**Volume per atom and minimum direct gap of crystals of space group Amm2 that contain oxygen**

Here we look at 16 crystals of space group Amm2 that contain oxygen. Their volume per atom and minimum direct gap were calculated in VASP with PBEsol, and the table below shows the results.

| crystal | volume per atom (Å³) | minimum direct gap (eV) |
|---|---|---|
| KHf2AsO6 | 13.7 | 3.7 |
| KZr2AlO6 | 18.0 | 3.6 |
| YNbPb2O6 | 15.4 | 3.0 |
| ZrHf2TiO8 | 10.6 | 2.9 |
| CaTi2PbO6 | 11.9 | 2.6 |
| SrSn2PbO6 | 13.5 | 2.5 |
| ScTaSn2O6 | 13.6 | 2.4 |
| Sr2YTaO6 | 14.9 | 2.3 |
| SrTiO3 | 11.8 | 2.3 |
| RbKTa2O6 | 12.9 | 2.1 |
| CrMoO6 | 13.7 | 2.0 |
| SrTi2SnO6 | 12.1 | 1.9 |
| MgZnSn4O10 | 13.1 | 1.5 |
| Sr2ZrPbO6 | 14.7 | 1.3 |
| MgPbO2 | 14.1 | 1.2 |
| TaBiSb2O10 | 17.2 | 1.1 |

Of all the crystals here, KZr2AlO6 has the largest volume per atom (18.0 Å³), while ZrHf2TiO8 has the smallest (10.6 Å³). For this set of crystals, the minimum direct gap neither rises nor falls in any recognisable way with the volume per atom. If we split the table into the 4 crystals that contain titanium and the remaining ones, the mean volume per atom is 11.6 Å³ for the first group and 14.6 Å³ for the second.